Crystals of space group Imm2 that contain phosphorus and their minimum direct gaps

Calculations with GPAW 26.7.0 at the PBE+D3(BJ) level have now been completed for 11 crystals of space group Imm2 that contain phosphorus, and the table gives their minimum direct gaps. Before these calculations, all structures were relaxed with PBEsol. Mean atomic masses were taken from the formulas, not from the calculations.

| crystal | minimum direct gap (eV) | mean atomic mass (u) |
|---|---|---|
| In3AsP2 | 0.302 | 80 |
| Ga2InAsP2 | 0.779 | 65 |
| GaIn2P3 | 0.914 | 65 |
| AlIn2AsP2 | 1.073 | 66 |
| Al2InAsP2 | 1.240 | 51 |
| Al5AsP4 | 1.413 | 33 |
| Ga3AsP2 | 1.433 | 58 |
| AlGaInP3 | 1.536 | 51 |
| Al3AsP2 | 1.565 | 36 |
| AlGa2AsP2 | 1.780 | 51 |
| Al2GaP3 | 1.918 | 36 |

At 1.918 eV, the minimum direct gap of Al2GaP3 is the largest in the set, while In3AsP2 comes lowest with 0.302 eV. Where the minimum direct gap is larger, the mean atomic mass is usually lower. The trend does not hold for AlGa2AsP2 and Al5AsP4. Although AlGa2AsP2 has the larger minimum direct gap (1.780 eV against 1.413 eV), its mean atomic mass is higher: 51 u against 33 u. Similar minimum direct gaps do not mean similar mean atomic masses, as Al5AsP4 and Ga3AsP2 show with 1.413 eV and 1.433 eV against 33 u and 58 u. For the rest of the table the mean minimum direct gap is 1.622 eV, whereas the 6 crystals that contain indium average 0.974 eV. Going down the group in Al3AsP2 1.565 eV, Ga3AsP2 1.433 eV, In3AsP2 0.302 eV, the minimum direct gap decreases every time.